# A table of minimum direct gap, electron affinity and ionisation energy for films that contain zinc

For 12 films that contain zinc, we calculate the minimum direct gap, electron affinity and ionisation energy with HSE06, running the calculations in VASP, and collect the results in the table below. A prior relaxation with PBEsol fixes the crystal structures used here.

```json
[
  {"crystal": "Zn5TeSeS3(100)", "crystal structure": "Imm2", "film": "3.9 Å", "minimum direct gap (eV)": 2.77, "electron affinity (eV)": 2.80, "ionisation energy (eV)": 5.58},
  {"crystal": "ZnBe3Cd2Te3Se3(10-10)", "crystal structure": "P31m", "film": "18.3 Å", "minimum direct gap (eV)": 2.53, "electron affinity (eV)": 3.32, "ionisation energy (eV)": 5.85},
  {"crystal": "TiZnO3(10-11)", "crystal structure": "R-3", "film": "8.4 Å", "minimum direct gap (eV)": 4.46, "electron affinity (eV)": 3.35, "ionisation energy (eV)": 7.80},
  {"crystal": "MgZn3CdSe5(11-20)", "crystal structure": "R3m", "film": "8.2 Å", "minimum direct gap (eV)": 2.98, "electron affinity (eV)": 3.49, "ionisation energy (eV)": 6.47},
  {"crystal": "Zn7Al7Sb2P5S7(11-20)", "crystal structure": "–", "film": "13 Å, Sb at the surface", "minimum direct gap (eV)": 2.42, "electron affinity (eV)": 3.74, "ionisation energy (eV)": 5.99},
  {"crystal": "MgZn2Te3(100)", "crystal structure": "–", "film": "11 Å, Te at the surface", "minimum direct gap (eV)": 2.85, "electron affinity (eV)": 3.08, "ionisation energy (eV)": 5.90},
  {"crystal": "Mg2ZnO3(10-10)", "crystal structure": "P-3m1", "film": "10.4 Å", "minimum direct gap (eV)": 1.19, "electron affinity (eV)": 3.72, "ionisation energy (eV)": 4.90},
  {"crystal": "ZnCdSe2(010)", "crystal structure": "Cm", "film": "4.1 Å", "minimum direct gap (eV)": 3.36, "electron affinity (eV)": 3.17, "ionisation energy (eV)": 6.54},
  {"crystal": "MgZnCd2S4(11-20)", "crystal structure": "P3m1", "film": "10.0 Å", "minimum direct gap (eV)": 3.20, "electron affinity (eV)": 3.49, "ionisation energy (eV)": 6.69},
  {"crystal": "Na3Li2Zn5Sb5(100)", "crystal structure": "–", "film": "11 Å, Li at the surface", "minimum direct gap (eV)": 0.77, "electron affinity (eV)": 3.72, "ionisation energy (eV)": 4.49},
  {"crystal": "Zn3Hg2SeS4(010)", "crystal structure": "Imm2", "film": "5.9 Å", "minimum direct gap (eV)": 2.03, "electron affinity (eV)": 3.83, "ionisation energy (eV)": 5.86},
  {"crystal": "Mg5Zn3Hg2O10(001)", "crystal structure": "–", "film": "11 Å, Hg at the surface", "minimum direct gap (eV)": 2.79, "electron affinity (eV)": 3.18, "ionisation energy (eV)": 3.98}
]
```

No crystal here has a minimum direct gap above that of TiZnO3(10-11), 4.46 eV, and none falls below that of Na3Li2Zn5Sb5(100), 0.77 eV. Where the minimum direct gap is larger, the ionisation energy tends to be higher too. With a minimum direct gap of 2.79 eV, Mg5Zn3Hg2O10(001) outranks Zn3Hg2SeS4(010) at 2.03 eV. Its ionisation energy, however, comes out lower: 3.98 eV for Mg5Zn3Hg2O10(001) against 5.86 eV for Zn3Hg2SeS4(010). Another exception involves Zn5TeSeS3(100) and Zn7Al7Sb2P5S7(11-20). The minimum direct gap of Zn5TeSeS3(100) is larger, at 2.77 eV compared with 2.42 eV, but its ionisation energy is lower: 5.58 eV versus 5.99 eV. Compare Zn5TeSeS3(100) and Mg5Zn3Hg2O10(001): almost equal in minimum direct gap (2.77 eV and 2.79 eV), they part ways in ionisation energy (5.58 eV and 3.98 eV).